Surface energy and mean nearest-neighbour distance for films that contain copper

Listed here are 13 films that contain copper with their surface energy and mean nearest-neighbour distance. I obtained every value from PET-MAD-S 1.6 calculations run in UPET 0.3.1.

```
crystal	crystal structure	film	surface energy (J/m²)	mean nearest-neighbour distance (Å)
ZrTaCu(100)	I4mm	5.8 Å	2.1	2.646
ZrHfCu(100)	I4mm	4.7 Å	2.1	2.741
HfCu(110)	CsCl type	9.0 Å	1.9	2.678
Cu5Pd(100)	C2/m	6.3 Å	1.7	2.536
Al6Cu2Ru(10-10)	P-3m1	14.1 Å	1.6	2.460
CuAsS(001)	Pnma	8.1 Å	1.1	2.204
Al3CuAg(11-20)	P3m1	4.3 Å	1.0	2.560
AlCuS2(110)	I-42d	9.4 Å	0.6	2.226
CuSe2(110)	Pnnm	7.9 Å	0.6	2.388
GaCuAsBr(11-20)	R3m	4.1 Å	0.4	2.321
Cu2SiSeS2(010)	Imm2	5.5 Å	0.4	2.174
CuBr(110)	zinc blende	3.9 Å	0.1	2.352
CuCl(10-10)	wurtzite	13.2 Å	0.0	2.260
```

The mean nearest-neighbour distance is largest for ZrHfCu(100) and smallest for Cu2SiSeS2(010). I see a general tendency for surface energy and mean nearest-neighbour distance to increase together. The tendency does not hold for CuAsS(001) and CuBr(110). Although CuAsS(001) has the higher surface energy, 1.1 J/m² compared with 0.1 J/m², its mean nearest-neighbour distance of 2.204 Å is smaller than the 2.352 Å of CuBr(110). There is a further exception in my results. For Cu2SiSeS2(010) I obtain a surface energy of 0.4 J/m² and a mean nearest-neighbour distance of 2.174 Å, whereas for CuCl(10-10) the values are 0.0 J/m² and 2.260 Å. So Cu2SiSeS2(010) has the higher surface energy, yet its mean nearest-neighbour distance is smaller than that of CuCl(10-10).